For 7 crystals of the NiAs type the calculated lattice parameter c, density of states near the Fermi level and mean nearest-neighbour distance are given below. The calculations used RPBE and were run in GPAW 26.7.0.

<table>
<tr><th>crystal</th><th>c (Å)</th><th>DOS within 0.2 eV of the Fermi level (states/eV per atom)</th><th>mean nearest-neighbour distance (Å)</th></tr>
<tr><td>ZrN</td><td>5.51</td><td>0.28</td><td>2.305</td></tr>
<tr><td>InP</td><td>6.66</td><td>0.37</td><td>2.807</td></tr>
<tr><td>PtSn</td><td>5.54</td><td>0.40</td><td>2.785</td></tr>
<tr><td>IrSn</td><td>5.68</td><td>0.42</td><td>2.736</td></tr>
<tr><td>PtSb</td><td>5.60</td><td>0.50</td><td>2.809</td></tr>
<tr><td>PtBi</td><td>5.61</td><td>0.51</td><td>2.867</td></tr>
<tr><td>PtPb</td><td>5.59</td><td>0.53</td><td>2.851</td></tr>
</table>

- Crystals with a larger mean nearest-neighbour distance tend to have a higher density of states near the Fermi level as well, though not in every case.
- The tendency does not hold for InP and IrSn. Although InP has the larger mean nearest-neighbour distance, 2.807 Å compared with 2.736 Å, its density of states near the Fermi level of 0.37 states/eV per atom is lower than the 0.42 states/eV per atom of IrSn.
- Of all entries, PtBi shows the largest mean nearest-neighbour distance (2.867 Å) and ZrN the smallest (2.305 Å).
- Although InP and PtSb share nearly the same mean nearest-neighbour distance (2.807 Å, 2.809 Å), they differ clearly in density of states near the Fermi level (0.37 states/eV per atom, 0.50 states/eV per atom).